## Computed density of states near the Fermi level and surface energy of films that contain aluminium

Here are the calculated density of states near the Fermi level and surface energy for 10 films that contain aluminium, obtained with PBEsol in Quantum ESPRESSO 7.5.

| crystal | crystal structure | film | DOS within 0.2 eV of the Fermi level (states/eV per atom) | surface energy (J/m²) |
|---|---|---|---|---|
| Al4RuMo(010) | Cmmm | 4.2 Å | 0.16 | 1.38 |
| AlAg4(10-11) | R-3m | 7.5 Å | 0.24 | 1.06 |
| AlPt(001) | P2_13 | 9.7 Å | 0.29 | 1.66 |
| MgAl2Si2(11-20) | P-3m1 | 6.1 Å | 0.33 | 1.03 |
| BaAl4(100) | I4/mmm | 13.6 Å | 0.36 | 0.89 |
| Al4Ni3(110) | C2/m | 7.2 Å | 0.48 | 1.69 |
| Al3CoNi2(100) | Cmmm | 6.1 Å | 0.50 | 1.88 |
| Al3Ni2(10-11) | R-3m | 9.5 Å | 0.58 | 1.61 |
| TiAl2CoNi2(010) | Amm2 | 6.2 Å | 0.67 | 1.91 |
| AlCo(11-20) | R-3m | 8.0 Å | 0.93 | 2.07 |

There is a tendency for the surface energy to be higher in crystals whose density of states near the Fermi level is higher. Not every pair follows the tendency. BaAl4(100) has a higher density of states near the Fermi level than Al4RuMo(010) (0.36 states/eV per atom against 0.16 states/eV per atom), yet its surface energy of 0.89 J/m² is lower than the 1.38 J/m² of Al4RuMo(010). The density of states near the Fermi level ranges from 0.16 states/eV per atom for Al4RuMo(010) to 0.93 states/eV per atom for AlCo(11-20).